## Calculated density, Fermi velocity and volume per atom for crystals of two elements

The table lists the density, Fermi velocity and volume per atom of 8 crystals of two elements, calculated with LDA in CP2K. Mean atomic masses are given for reference and follow from the formulae.

```
crystal  structure  density (g/cm³)  mean Fermi velocity (×10⁵ m/s)  volume per atom (Å³)  mean atomic mass (u)
YTe      rock salt              6.6                            8.37                 27.38                108.25
AgSn          R-3m              9.1                           13.08                 20.64                113.29
TiAl3       I4/mmm              3.6                            4.77                 15.00                 32.20
AgF      rock salt              7.6                            2.24                 13.92                 63.43
NiSi      P6_3/mmc              5.0                            7.03                 14.48                 43.39
VO       rock salt              6.5                            4.68                  8.56                 33.47
NiCu       WC type              9.6                            4.10                 10.52                 61.12
InSb          C2/m              7.6                           11.65                 26.00                118.29
```

Of all the entries, YTe has the largest volume per atom, at 27.38 Å³. The smallest volume per atom, 8.56 Å³, is found for VO. The Fermi velocity and the volume per atom broadly move together: crystals with a higher Fermi velocity generally have a larger volume per atom.

Compare AgSn with YTe: the Fermi velocity is 13.08 ×10⁵ m/s against 8.37 ×10⁵ m/s, so higher for AgSn, while the volume per atom of AgSn is smaller, 20.64 Å³ against 27.38 Å³. Similarly, VO has a higher Fermi velocity than AgF, at 4.68 ×10⁵ m/s compared with 2.24 ×10⁵ m/s, while its volume per atom is smaller, at 8.56 Å³ compared with 13.92 Å³.